The volume per atom and density given here for 10 crystals of space group Pm-3m came from r2SCAN calculations run in the unnamed plane-wave code. No calculation was needed for the mean atomic mass, which followed from the formula.

| crystal | mean atomic mass (u) | volume per atom (Å³) | density (g/cm³) |
|---|---|---|---|
| LuRh3B | 98.90 | 14.2 | 11.56 |
| InNi3N | 60.98 | 11.3 | 8.96 |
| La3InO | 109.51 | 26.3 | 6.91 |
| Sb | 121.76 | 29.4 | 6.88 |
| Ba3ZnO | 98.67 | 32.5 | 5.04 |
| Sr3GeO | 70.30 | 25.7 | 4.55 |
| Al8CoNi3 | 37.57 | 14.9 | 4.19 |
| Sr3ZnO | 68.85 | 27.5 | 4.16 |
| Ca3GeO | 41.77 | 20.8 | 3.33 |
| Ca3ZnO | 40.32 | 22.2 | 3.02 |

Where the mean atomic mass was higher, the density was mostly higher too. Not every pair followed it. Ba3ZnO had a higher mean atomic mass than InNi3N (98.67 u against 60.98 u), but a density of 5.04 g/cm³, which was lower than the 8.96 g/cm³ of InNi3N. The volume per atom of Ba3ZnO is 32.5 Å³, while that of InNi3N is 11.3 Å³. This is why Ba3ZnO ends up less dense than InNi3N, even though its atoms are heavier on average. The density was highest for LuRh3B and lowest for Ca3ZnO, with values of 11.56 g/cm³ and 3.02 g/cm³.